The following table holds results for 7 point defects in crystals that contain zinc, namely their distance to the site's neighbours and change in volume per atom. These were computed with PBEsol in ABINIT.

```
crystal     crystal structure                                           defect  mean distance to neighbours (Å)  change in volume (%)
ZnPbO2                 P4/nmm    25% Al, +2% biaxial strain in the (001) plane                            1.896                   1.3
ScZnInO4                  R3m                                           25% Li                            2.082                  −0.2
ZnO                    I4/mmm  25% Fe, −0.8% biaxial strain in the (001) plane                            2.144                   1.2
Mg2Zn3CdS6               P3m1                                          16.7% P                            2.386                   0.2
Zn3Te2Se                   Cm                                         16.7% Ga                            2.694                   2.4
ZnCdTeSe                  R3m                       In-doped, cell of 28 atoms                            2.762                   1.5
ZnS                    P6_3mc                                           25% Sb                            2.772                   9.2
```

At 9.2 %, the change in volume per atom of ZnS with 25% Sb is the largest in this set, while ScZnInO4 with 25% Li has the smallest change in volume per atom, −0.2 %. As a general tendency, the change in volume per atom and the distance to the site's neighbours rise together: crystals whose change in volume per atom is larger usually have a larger distance to the site's neighbours. Mg2Zn3CdS6 with 16.7% P and ZnPbO2 with 25% Al are one counterexample. The change in volume per atom of ZnPbO2 with 25% Al (1.3 %) is larger than that of Mg2Zn3CdS6 with 16.7% P (0.2 %), but the distance to the site's neighbours of ZnPbO2 with 25% Al (1.896 Å) is smaller than that of Mg2Zn3CdS6 with 16.7% P (2.386 Å).